The following 11 point defects in crystals that contain iron were calculated with LDA. The program was CP2K 2026.2. The table shows their gap between filled and empty levels and maximum atomic spin moment. Each structure had first been relaxed with a different method, PBEsol.

```
crystal    crystal structure                              defect  gap between filled and empty levels (eV)  max. spin moment of an atom (μB)
FeBO3                   R-3c  B-on-Fe antisite, cell of 40 atoms                                      0.79                             4.018
AlFeAs2O6                R3m    O interstitial, cell of 41 atoms                                      0.69                             4.108
La3FeO6               Cmc2_1                             8.33% N                                      0.26                             3.893
Fe3PO7                   R3m                             14.3% F                                      0.17                             4.046
AlFeBi2O6                 R3          Ge-doped, cell of 40 atoms                                      0.15                             4.064
La2AlFeO6                R-3        La vacancy, cell of 39 atoms                                      0.08                             4.036
FePO3                    R3m         P vacancy, cell of 39 atoms                                      0.00                             3.921
Ga3Fe               P4_2/mnm                              25% Mn                                      0.00                             1.044
ScFeBi2O6                 R3          Cd-doped, cell of 30 atoms                                      0.00                             4.056
LaFeBi2O6                 R3          Pb-doped, cell of 40 atoms                                      0.00                             4.081
FeSbO3                   R3m        Sb vacancy, cell of 29 atoms                                      0.00                             3.841
```

No clear connection between the gap between filled and empty levels and the maximum atomic spin moment can be seen here.